The formation energy and mean nearest-neighbour distance tabulated here were calculated for 8 crystals that contain tellurium. The calculations used vdW-DF-C09 and were run in SIESTA 5.4.2. Unlike the other columns, the mean atomic mass is taken from the formula rather than from the calculations.

```
crystal            formation energy (eV/atom)  mean atomic mass (u)  mean nearest-neighbour distance (Å)
Pb5Te4S (I4/mmm)                       -0.452                   158                               3.1228
CdPbTeSe (P-6m2)                       -0.205                   132                               2.8046
NiPdTe4 (P2/m)                         -0.183                   113                               2.6162
CoTe2 (CdI2 type)                      -0.100                   105                               2.5539
VWTe2SeS (P3m1)                        -0.479                   100                               2.5519
MgCdTe2 (R3m)                          -0.534                    98                               2.7927
ZrHf2Te2S4 (C2/m)                      -1.499                    92                               2.6028
AlInTeSe2 (R3m)                        -0.543                    85                               2.7195
```

In terms of formation energy, CoTe2 (-0.100 eV/atom) and ZrHf2Te2S4 (-1.499 eV/atom) mark the two ends of the range. There is a general tendency for the formation energy to be higher where the mean atomic mass is higher, although the pattern is not strict. One departure from the trend involves Pb5Te4S and CoTe2. The mean atomic mass is 158 u for Pb5Te4S and 105 u for CoTe2, whereas the formation energy is -0.452 eV/atom and -0.100 eV/atom respectively, so the formation energy of Pb5Te4S is lower despite its higher mean atomic mass. A mean formation energy of -0.810 eV/atom is found for the 3 crystals that contain sulfur, and one of -0.313 eV/atom for those that do not.